**Sheets that contain oxygen: ionisation energy and band gap**

The 10 sheets that contain oxygen in the table below are compared by their ionisation energy and band gap, which were computed with GPAW 26.7.0 at the PBE+D3(BJ) level.

| crystal | form | ionisation energy (eV) | band gap (eV) |
|---|---|---|---|
| TaVO5 | 2 layers | 8.550 | 1.81 |
| ZnSn2O3 | 2 layers | 4.341 | 1.19 |
| AsPO4 | single layer | 8.671 | 4.37 |
| Ta2Mo2O11 | single layer | 8.628 | 2.72 |
| SnPbO2 | 2 layers | 3.492 | 1.26 |
| V2MoSiO10 | single layer | 8.298 | 1.92 |
| PtO2 | parallel, O over a deeper O | 6.923 | 1.51 |
| ZrHfO4 | 2 layers | 7.820 | 4.37 |
| Hg6Si2O7 | 2 layers | 5.792 | 1.85 |
| ZnWO4 | single layer | 7.624 | 3.54 |

Of all the crystals in the table, AsPO4 has the highest ionisation energy at 8.671 eV, while SnPbO2 has the lowest ionisation energy at 3.492 eV. In most cases, the crystals with a higher ionisation energy are also the ones whose band gap is larger, so the two properties tend to rise together.

An example that breaks the trend is TaVO5, whose ionisation energy of 8.550 eV is higher than the 7.624 eV of ZnWO4, but whose band gap of 1.81 eV is smaller than the 3.54 eV of ZnWO4. In terms of ionisation energy, TaVO5 and AsPO4 are almost the same (8.550 eV against 8.671 eV), whereas their band gap is clearly different (1.81 eV against 4.37 eV).